# Mean nearest-neighbour distances of crystals that contain copper

We used SIESTA with vdW-DF-cx to calculate the mean nearest-neighbour distances of 11 crystals that contain copper, and the table summarizes what came out. The column of mean atomic masses is derived from the formulas, not from the calculations. These calculations do not establish that all the crystals can be made, and some of them exist only on paper.

| crystal | mean atomic mass (u) | mean nearest-neighbour distance (Å) |
|---|---|---|
| ScCuH2F2 (R3m) | 24.8 | 1.9116 |
| CuGeO2 (P4/nmm) | 42.0 | 1.9784 |
| LiLa4CuO8 (Cmmm) | 53.9 | 2.1328 |
| In3Cu5O4 (C2/m) | 60.5 | 2.0074 |
| NiCu3 (Cu3Au type) | 62.3 | 2.5015 |
| TaCuS2 (P6_3mc) | 77.2 | 2.3064 |
| Cu3AgBr4 (P-43m) | 77.3 | 2.4905 |
| LiTaCu2Se4 (P-42m) | 78.9 | 2.4738 |
| GaCuIBr3 (Cm) | 83.3 | 2.6073 |
| Cu2AgSn (P3m1) | 88.4 | 2.6166 |
| CuW (P4/nmm) | 123.7 | 2.5761 |

The mean nearest-neighbour distance is largest for Cu2AgSn (2.6166 Å) and smallest for ScCuH2F2 (1.9116 Å). As a rule, though not in every case, the crystals with a larger mean nearest-neighbour distance are also those with a higher mean atomic mass. NiCu3 and LiTaCu2Se4 run against this tendency. Although the mean nearest-neighbour distance of NiCu3 is larger, 2.5015 Å as against 2.4738 Å, its mean atomic mass (62.3 u) is lower than that of LiTaCu2Se4 (78.9 u).